For 16 crystals of two elements, the density and minimum optical phonon frequency listed here were calculated with SevenNet-l3i5, using SevenNet.

| crystal | structure | density (g/cm³) | min. optical phonon at Γ (cm⁻¹) |
|---|---|---|---|
| KN3 | R-3m | 1.570 | 112 |
| ZrS2 | P4_2/nmc | 4.026 | 55 |
| Nb2Se5 | Cmmm | 4.539 | -72 |
| NbAl2 | P6/mmm | 4.978 | 164 |
| CrSi2 | P6_222 | 5.034 | 121 |
| InAs | wurtzite | 5.332 | 49 |
| V2C | CdI2 type | 5.750 | 217 |
| Cr2Al | I4/mmm | 5.751 | 150 |
| GaN | wurtzite | 5.928 | 139 |
| Nb2As3 | C2/m | 7.094 | 73 |
| TaAl2 | P6/mmm | 8.072 | 139 |
| Co7W | P4/mmm | 10.821 | 82 |
| Cu3Au | Cu3Au type | 11.981 | 109 |
| HfRh3 | Cu3Au type | 13.093 | 94 |
| Au5As | R32 | 15.883 | -56 |
| YPt3 | Cu3Au type | 15.897 | 101 |

In this table the minimum optical phonon frequency and the density show no clear relation. The 3 crystals that contain arsenic have a mean minimum optical phonon frequency of 22 cm⁻¹, the others one of 109 cm⁻¹. Imaginary phonon frequencies appear in the table with a negative sign. Their presence implies that the structure is not stable in this form.